Calculations with LDA, performed in PySCF 2.15.1, yield the ionisation energy, electron affinity and minimum direct gap of the 7 films with (100) faces listed below. The structures used here are those obtained earlier by relaxation with PBE.

| crystal | crystal structure | film | ionisation energy (eV) | electron affinity (eV) | minimum direct gap (eV) |
|---|---|---|---|---|---|
| Sn2SeS(100) | Pmn2_1 | 4.1 Å | 5.2 | 4.371 | 1.00 |
| Al2SeS(100) | Pmn2_1 | 11.2 Å | 5.3 | 4.114 | 1.15 |
| CsPbBr3(100) | I4/mcm | 16.6 Å | 6.3 | 4.136 | 2.15 |
| Cs2SnCl6(100) | Fm-3m | 3.8 Å | 7.2 | 4.392 | 2.78 |
| Si2GeN4(100) | P2_1/m | 13.5 Å | 7.4 | 6.372 | 1.47 |
| GeSnO4(100) | Cmmm | 9.8 Å | 8.2 | 7.838 | 0.34 |
| SnO2(100) | rutile | 12.1 Å | 8.5 | 7.441 | 1.07 |

The ionisation energy ranges from 5.2 eV for Sn2SeS(100) to 8.5 eV for SnO2(100). The electron affinity and the ionisation energy tend to rise together across the table. Of Sn2SeS(100) and Al2SeS(100), it is Sn2SeS(100) that has the larger electron affinity (4.371 eV, against 4.114 eV for Al2SeS(100)). Its ionisation energy, however, is lower: 5.2 eV against 5.3 eV.